Defect formation energy and gap between filled and empty levels of point defects in crystals that contain oxygen

Below are the calculated defect formation energy and gap between filled and empty levels of 9 point defects in crystals that contain oxygen. The calculations used PBE+D3 as implemented in CP2K.

```
crystal    crystal structure                                     defect  defect formation energy (eV)  gap between filled and empty levels (eV)
SiGeSn2O8                 C2          Li interstitial, cell of 25 atoms                          -2.4                                       0.0
SnO                        –         O vacancy, sheet, cell of 35 atoms                           3.8                                       1.4
MgZn3O4                Pm-3m        Mg-on-Zn antisite, cell of 32 atoms                          -2.7                                       1.1
TeO2                P4_32_12                O vacancy, cell of 23 atoms                           0.9                                       1.3
GeO2                P4_2/mnm                O vacancy, cell of 23 atoms                           4.3                                       1.1
SiGeO4                    Pc        Ge-on-Si antisite, cell of 24 atoms                           3.7                                       4.0
La2SO2                 P-3m1                S vacancy, cell of 29 atoms                           5.1                                       0.4
Si2SnO6                   C2  O vacancy (site 2 of 3), cell of 35 atoms                           5.1                                       3.0
SnO2                P4_2/mnm           O interstitial, cell of 25 atoms                           4.6                                       0.5
```

In gap between filled and empty levels, the table spans from the Li interstitial in SiGeSn2O8, at 0.0 eV, up to the Ge-on-Si antisite in SiGeO4, at 4.0 eV. No clear connection between defect formation energy and gap between filled and empty levels can be seen among these crystals. Averaged over the 3 crystals that contain silicon, the gap between filled and empty levels is 2.3 eV, while the remaining crystals average 1.0 eV.

The defects are neutral, and their energies are for atoms exchanged with the pure elements.